Log entry: volume per atom, band gap and elastic constant C11 of crystals of space group P-43m

The table holds 8 crystals of space group P-43m with their volume per atom, band gap and elastic constant C11, all calculated with PBEsol using VASP.

| crystal | volume per atom (Å³) | band gap (eV) | C11 (GPa) |
|---|---|---|---|
| Na2Cd3S4 | 24.6 | 1.35 | 62.12 |
| AlIn3P4 | 24.0 | 1.19 | 101.64 |
| MgCd3Te4 | 34.0 | 1.06 | 50.37 |
| Zn4Te3Se | 26.5 | 1.02 | 74.21 |
| Na2Cd3Se4 | 27.8 | 0.90 | 51.99 |
| Na2Cd3Te4 | 33.5 | 0.90 | 40.62 |
| Ag4BrN | 22.9 | 0.37 | 51.20 |
| Be4Te3O | 17.3 | 0.00 | 117.97 |

I see a tendency for the volume per atom to be smaller where the elastic constant C11 is higher. I note Zn4Te3Se as an exception. Against Ag4BrN, it has the higher elastic constant C11 (74.21 GPa against 51.20 GPa), while its volume per atom is larger (26.5 Å³ against 22.9 Å³). Taking only the 4 crystals that contain cadmium, I get a mean elastic constant C11 of 51.27 GPa. The others give 86.25 GPa.